Comparing crystals of three elements by effective electron mass, effective hole mass and band gap

This page gives calculated effective electron mass, effective hole mass and band gap for 9 crystals of three elements. The calculations were done in Quantum ESPRESSO 7.5 at the PW91 level. All geometries were relaxed with PBEsol beforehand. The mean atomic mass is not a calculated result. It follows directly from the formula.

<table>
<tr><th>crystal</th><th>structure</th><th>electron mass (mₑ)</th><th>mean atomic mass (u)</th><th>hole mass (mₑ)</th><th>band gap (eV)</th></tr>
<tr><td>GaInN2</td><td>P3m1</td><td>0.06</td><td>53</td><td>0.2</td><td>0.38</td></tr>
<tr><td>Cd3SeS2</td><td>Cm</td><td>0.10</td><td>80</td><td>0.3</td><td>0.87</td></tr>
<tr><td>Zn7Se3S4</td><td>R3m</td><td>0.14</td><td>59</td><td>0.4</td><td>1.41</td></tr>
<tr><td>LiAgH2</td><td>R-3m</td><td>0.15</td><td>29</td><td>0.1</td><td>0.66</td></tr>
<tr><td>GeSnO4</td><td>Cmmm</td><td>0.19</td><td>43</td><td>1.4</td><td>0.95</td></tr>
<tr><td>AlInP2</td><td>R3m</td><td>0.32</td><td>51</td><td>0.3</td><td>1.38</td></tr>
<tr><td>Li2CuCl3</td><td>P-3m1</td><td>0.43</td><td>31</td><td>2.5</td><td>2.46</td></tr>
<tr><td>Li2CuI3</td><td>P-3m1</td><td>0.48</td><td>76</td><td>0.9</td><td>1.66</td></tr>
<tr><td>TiGeO4</td><td>Cmmm</td><td>0.56</td><td>31</td><td>1.7</td><td>1.31</td></tr>
</table>

On the whole, the effective hole mass and the band gap go up together: a larger effective hole mass tends to come with a larger band gap. The trend breaks for GeSnO4 and Zn7Se3S4. GeSnO4 has an effective hole mass of 1.4 mₑ and Zn7Se3S4 one of 0.4 mₑ, yet the band gap is 0.95 eV for GeSnO4 and 1.41 eV for Zn7Se3S4, so smaller for GeSnO4. The effective hole mass ranges from 0.1 mₑ for LiAgH2 up to 2.5 mₑ for Li2CuCl3.

Keep in mind that PW91 tends to give band gaps smaller than the measured values.